The table below lists the elastic constant C33 and volume per atom of 14 crystals of space group P4/mmm, calculated with SevenNet-0 in SevenNet.

```
crystal	C33 (GPa)	volume per atom (Å³)
CaFeCO2	456.71	11.0
Sc3GaN4	366.07	11.0
CsYTi2O6	333.04	12.5
LaAl2FeO6	319.28	10.5
Sr2NbAlO6	257.12	12.5
Mn6InSnC2	254.80	12.0
NbCo2Ru	250.30	13.0
TiPd	245.07	15.8
TaCo2Ag	228.55	13.9
ZrHfGe2	228.12	20.5
Fe2Co3Ni5	207.44	11.1
Fe2NiRu	202.04	12.5
Ba2TaSbO6	169.83	15.4
CaOsSeO2	123.77	16.1
```

In general, the larger the volume per atom, the lower the elastic constant C33, although the trend is not strict. Compare NbCo2Ru and Fe2Co3Ni5: the volume per atom is 13.0 Å³ for NbCo2Ru and 11.1 Å³ for Fe2Co3Ni5, so NbCo2Ru has the larger volume per atom. Its elastic constant C33, however, is higher: 250.30 GPa against 207.44 GPa.

Another counterexample follows from the values for TiPd and Fe2NiRu. The volume per atom is 15.8 Å³ for TiPd and 12.5 Å³ for Fe2NiRu, and the elastic constant C33 is 245.07 GPa for TiPd and 202.04 GPa for Fe2NiRu, so TiPd has the larger volume per atom but its elastic constant C33 is higher. With volume per atom values of 11.0 Å³ and 11.1 Å³, CaFeCO2 and Fe2Co3Ni5 are almost equal in this respect. Their elastic constants C33, 456.71 GPa and 207.44 GPa, differ clearly. The volume per atom ranges from 10.5 Å³ for LaAl2FeO6 to 20.5 Å³ for ZrHfGe2. Averaged over the 4 crystals that contain iron, the volume per atom is 11.3 Å³, compared with 14.3 Å³ for the remaining crystals.